## Crystals of space group Cmmm: formation energy, band gap and volume per atom

We calculate the formation energy, band gap and volume per atom of 10 crystals of space group Cmmm with r2SCAN, using the unnamed plane-wave code, and collect the values in the table below.

| crystal | formation energy (eV/atom) | band gap (eV) | volume per atom (Å³) |
|---|---|---|---|
| HfTi2NbO8 | −3.273 | 0.00 | 11.4 |
| HfGeO4 | −2.710 | 2.26 | 11.0 |
| AlWO4 | −2.661 | 0.00 | 9.9 |
| ZrGeO4 | −2.657 | 1.99 | 11.1 |
| TiGeO4 | −2.560 | 1.71 | 9.9 |
| TaVO5 | −2.524 | 0.00 | 17.1 |
| InMoO4 | −1.960 | 0.67 | 12.0 |
| VRu2WO8 | −1.796 | 0.00 | 10.4 |
| Mg3ZnS4 | −1.433 | 1.80 | 17.3 |
| Mo2P3F3 | −0.933 | 0.00 | 20.2 |

The table shows no clear relation between the formation energy and the band gap.